**Effective electron mass, mean nearest-neighbour distance and formation energy of crystals that contain zirconium**

Using VASP at the r2SCAN level, the effective electron mass, mean nearest-neighbour distance and formation energy were computed for 6 crystals that contain zirconium, and the table below reports them.

```json
[
  {"crystal": "BaZr2PbO6", "structure": "P4mm", "electron mass (mₑ)": 0.537, "mean nearest-neighbour distance (Å)": 2.207, "formation energy (eV/atom)": -3.183},
  {"crystal": "Sr2ZrSnO6", "structure": "P4/mcc", "electron mass (mₑ)": 0.436, "mean nearest-neighbour distance (Å)": 2.176, "formation energy (eV/atom)": -3.082},
  {"crystal": "CaZrO3", "structure": "I4/mcm", "electron mass (mₑ)": 0.844, "mean nearest-neighbour distance (Å)": 2.160, "formation energy (eV/atom)": -3.576},
  {"crystal": "SrCaZr2O6", "structure": "Imm2", "electron mass (mₑ)": 0.735, "mean nearest-neighbour distance (Å)": 2.156, "formation energy (eV/atom)": -3.623},
  {"crystal": "Zr3Sn3N8", "structure": "R3", "electron mass (mₑ)": 0.302, "mean nearest-neighbour distance (Å)": 2.055, "formation energy (eV/atom)": -0.711},
  {"crystal": "Li8ZrSnO8", "structure": "Amm2", "electron mass (mₑ)": 0.714, "mean nearest-neighbour distance (Å)": 1.939, "formation energy (eV/atom)": -2.361}
]
```

Looking at the formation energy column, Zr3Sn3N8 stands at the top with -0.711 eV/atom, whereas SrCaZr2O6, at -3.623 eV/atom, has the lowest formation energy of the table. In general, a higher formation energy goes along with a smaller effective electron mass in these crystals, with some exceptions.

One exception is CaZrO3 compared with SrCaZr2O6. Although the formation energy of CaZrO3 is higher, at -3.576 eV/atom against -3.623 eV/atom, its effective electron mass of 0.844 mₑ is larger than the 0.735 mₑ of SrCaZr2O6. Averaged over the 3 crystals that contain tin, the formation energy is -2.051 eV/atom. For the rest of the table the mean is -3.461 eV/atom. Some of these crystals exist only on paper, and calculations like these cannot show whether all of them can be made.